Change in volume per atom, gap between filled and empty levels and substitution energy for yttrium-doped crystals

This table lists change in volume per atom, gap between filled and empty levels and substitution energy for 8 yttrium-doped crystals. All values were calculated with HSE06 in the unnamed code.

| crystal | crystal structure | defect | change in volume (%) | gap between filled and empty levels (eV) | substitution energy (eV) |
|---|---|---|---|---|---|
| Cu2ZnSnSe4 | I-4 | Y-doped, cell of 32 atoms | 0.95 | 0.00 | -2.290 |
| SrSc2O4 | Cmcm | Y-doped, cell of 42 atoms | -1.41 | 0.00 | -0.253 |
| SrTiO3 | I4/mcm | Y-doped, cell of 40 atoms | -0.78 | 0.00 | -0.184 |
| HfNb3O6 | R-3 | Y-doped, cell of 40 atoms | 1.27 | 0.70 | 0.597 |
| ScN | rock salt | Y-doped, cell of 54 atoms | 1.10 | 0.91 | 1.101 |
| Sc4C3 | I-43d | Y-doped, cell of 56 atoms | 1.04 | 1.03 | 0.828 |
| CuScO2 | P6_3/mmc | Y-doped, cell of 32 atoms | 2.45 | 3.62 | 0.392 |
| ScNbO4 | P2/c | Y-doped, cell of 24 atoms | 2.39 | 5.22 | -0.081 |

The change in volume per atom ranges from -1.41 % for Y-doped SrSc2O4 to 2.45 % for Y-doped CuScO2. Crystals with a larger change in volume per atom mostly have a larger gap between filled and empty levels as well. Y-doped HfNb3O6 and Y-doped Sc4C3 run against this tendency. The change in volume per atom of Y-doped HfNb3O6 is larger, at 1.27 % against 1.04 %. Yet its gap between filled and empty levels is smaller, at 0.70 eV against 1.03 eV.